Table of densities of states near the Fermi level for crystals that contain rhenium

For 13 crystals that contain rhenium, the densities of states near the Fermi level were calculated in SIESTA 5.4.2 with PBE, and the table collects the results. All structures had first been relaxed with PBEsol. The mean atomic mass was derived from the formula rather than computed.

```json
[
  {"crystal": "VReSi4 (C2/m)", "DOS within 0.2 eV of the Fermi level (states/eV per atom)": 0.146, "mean atomic mass (u)": 58.25},
  {"crystal": "ReB2 (P6_3/mmc)", "DOS within 0.2 eV of the Fermi level (states/eV per atom)": 0.209, "mean atomic mass (u)": 69.28},
  {"crystal": "TiReSi (P-62m)", "DOS within 0.2 eV of the Fermi level (states/eV per atom)": 0.237, "mean atomic mass (u)": 87.39},
  {"crystal": "MnAl2ReSn2 (P-4m2)", "DOS within 0.2 eV of the Fermi level (states/eV per atom)": 0.336, "mean atomic mass (u)": 88.76},
  {"crystal": "Ga2Re (P6_3/mmc)", "DOS within 0.2 eV of the Fermi level (states/eV per atom)": 0.343, "mean atomic mass (u)": 108.55},
  {"crystal": "ReP2 (P6_3/mmc)", "DOS within 0.2 eV of the Fermi level (states/eV per atom)": 0.440, "mean atomic mass (u)": 82.72},
  {"crystal": "Mn3Zn4Re (P4/mmm)", "DOS within 0.2 eV of the Fermi level (states/eV per atom)": 0.504, "mean atomic mass (u)": 76.57},
  {"crystal": "Mn3In2Re3C2 (P-4m2)", "DOS within 0.2 eV of the Fermi level (states/eV per atom)": 0.743, "mean atomic mass (u)": 97.71},
  {"crystal": "Re2W (P-3m1)", "DOS within 0.2 eV of the Fermi level (states/eV per atom)": 0.871, "mean atomic mass (u)": 185.42},
  {"crystal": "NbRe3 (P4/mmm)", "DOS within 0.2 eV of the Fermi level (states/eV per atom)": 0.877, "mean atomic mass (u)": 162.88},
  {"crystal": "Re2W (Fmmm)", "DOS within 0.2 eV of the Fermi level (states/eV per atom)": 0.889, "mean atomic mass (u)": 185.42},
  {"crystal": "AgRe4 (I4/mmm)", "DOS within 0.2 eV of the Fermi level (states/eV per atom)": 0.992, "mean atomic mass (u)": 170.54},
  {"crystal": "Hf6Ga2Re (P-62m)", "DOS within 0.2 eV of the Fermi level (states/eV per atom)": 0.999, "mean atomic mass (u)": 155.18}
]
```

The density of states near the Fermi level ranged from 0.146 states/eV per atom for VReSi4 to 0.999 states/eV per atom for Hf6Ga2Re. A higher mean atomic mass tended to go with a higher density of states near the Fermi level. A counterexample was Re2W (P-3m1) compared with Hf6Ga2Re. Its mean atomic mass of 185.42 u exceeded the 155.18 u of Hf6Ga2Re, but its density of states near the Fermi level of 0.871 states/eV per atom was lower than the 0.999 states/eV per atom of Hf6Ga2Re.